Table of mean nearest-neighbour distance and band gap for crystals that contain oxygen

Each row gives one of 13 crystals that contain oxygen, with the mean nearest-neighbour distance and band gap calculated with PBE in VASP.

| crystal | mean nearest-neighbour distance (Å) | band gap (eV) |
|---|---|---|
| KAsO2 (R-3m) | 2.36 | 0.515 |
| CaHfSnPbO6 (Pmm2) | 2.14 | 3.148 |
| Mn2CuO3 (I4/mmm) | 2.12 | 0.000 |
| WO2 (P2_1/c) | 2.04 | 0.000 |
| NaGaInCuO4 (P3m1) | 2.02 | 0.000 |
| CoAgO2 (P6_3/mmc) | 1.98 | 0.325 |
| TiSnO4 (P-4m2) | 1.97 | 2.216 |
| K3ScV2O8 (P-3m1) | 1.97 | 3.033 |
| NbV2MoO8 (Pm) | 1.94 | 0.000 |
| NaLiI6O16 (P-4) | 1.89 | 3.072 |
| In2Si2O7 (Fd-3m) | 1.89 | 1.796 |
| MoSeO6 (P4/mmm) | 1.88 | 0.000 |
| GeO2 (C2/c) | 1.75 | 3.376 |

Of the crystals listed, KAsO2 has the largest mean nearest-neighbour distance, at 2.36 Å, and GeO2 the smallest, at 1.75 Å. No clear link between the mean nearest-neighbour distance and the band gap appears in these data. For NaLiI6O16 and MoSeO6, the mean nearest-neighbour distance is close, at 1.89 Å and 1.88 Å. The band gap, at 3.072 eV and 0.000 eV, is not.